## Table of volume per atom and density for crystals of two elements

The table lists volume per atom and density for 10 crystals of two elements, calculated with PBE in VASP 6.6.1. Mean atomic masses come from the chemical formulas, not from the calculations.

\begin{tabular}{lrrrr}
\hline
crystal & structure & volume per atom (Å³) & mean atomic mass (u) & density (g/cm³) \\
\hline
Bi6Te & R-3m & 36.9 & 197 & 8.9 \\
La2Pb & P-3m1 & 39.5 & 162 & 6.8 \\
Cd3N2 & P-6m2 & 16.5 & 73 & 7.4 \\
Ge2S & Pnnm & 20.0 & 59 & 4.9 \\
Fe4Si & P-6m2 & 12.7 & 50 & 6.6 \\
Zn3H & Fm-3m & 13.5 & 49 & 6.1 \\
NaCu & rock salt & 24.6 & 43 & 2.9 \\
MgS & Pa-3 & 21.2 & 28 & 2.2 \\
Be3S5 & I-4m2 & 17.4 & 23 & 2.2 \\
Al3C4 & P4/mmm & 11.7 & 18 & 2.6 \\
\hline
\end{tabular}

On the whole, the density is higher for crystals whose mean atomic mass is higher. The tendency fails for MgS compared with Al3C4. Its mean atomic mass is higher (28 u against 18 u), but its density is lower (2.2 g/cm³ against 2.6 g/cm³). Density is mean atomic mass divided by volume per atom. For MgS the heavier atoms are outweighed by a larger volume, 21.2 Å³ compared with 11.7 Å³ for Al3C4, so MgS is less dense. Averaged over the 3 crystals that contain sulfur, the density is 3.1 g/cm³, against 5.9 g/cm³ for the rest.